**Calculated mean nearest-neighbour distance and surface energy for films with (110) faces**

Below are the mean nearest-neighbour distance and surface energy of 17 films with (110) faces. All values were calculated with PET-OMat-S using UPET.

\begin{tabular}{lrrrr}
\hline
crystal & crystal structure & film & mean nearest-neighbour distance (Å) & surface energy (J/m²) \\
\hline
YInAg(110) & I4mm & 9.9 Å & 2.999 & 0.66 \\
LaMgAlAu(110) & F-43m & 7.6 Å & 2.958 & 0.72 \\
PtSn4(110) & Ccce & 5.6 Å & 2.706 & 0.46 \\
LiInCdNi(110) & F-43m & 4.5 Å & 2.669 & 0.77 \\
Mn2AlAu(110) & Pmmm & 9.0 Å & 2.668 & 1.23 \\
NiCu(110) & P4/mmm & 5.2 Å & 2.485 & 2.05 \\
Al2Fe(110) & I4/mmm & 4.2 Å & 2.476 & 1.61 \\
TiCoSb(110) & half-Heusler & 12.5 Å & 2.462 & 1.72 \\
CoNi2Cu2(110) & I4/mmm & 5.2 Å & 2.443 & 2.12 \\
AlCo(110) & CsCl type & 12.0 Å & 2.440 & 2.08 \\
Mn3Si(110) & Fm-3m & 8.0 Å & 2.427 & 2.29 \\
GaP(110) & zinc blende & 11.7 Å & 2.363 & 0.75 \\
HfSnO4(110) & I4\_1md & 9.7 Å & 2.026 & 1.19 \\
MoN(110) & I4/mmm & 6.0 Å & 2.010 & 1.64 \\
TaNO(110) & P2\_1/c & 7.0 Å & 1.976 & 1.57 \\
HfSiO4(110) & I4\_1/amd & 9.3 Å & 1.726 & 1.22 \\
SiO2(110) & C222\_1 & 4.4 Å & 1.639 & 0.54 \\
\hline
\end{tabular}

In these data, surface energy and mean nearest-neighbour distance do not appear to be related in any clear way.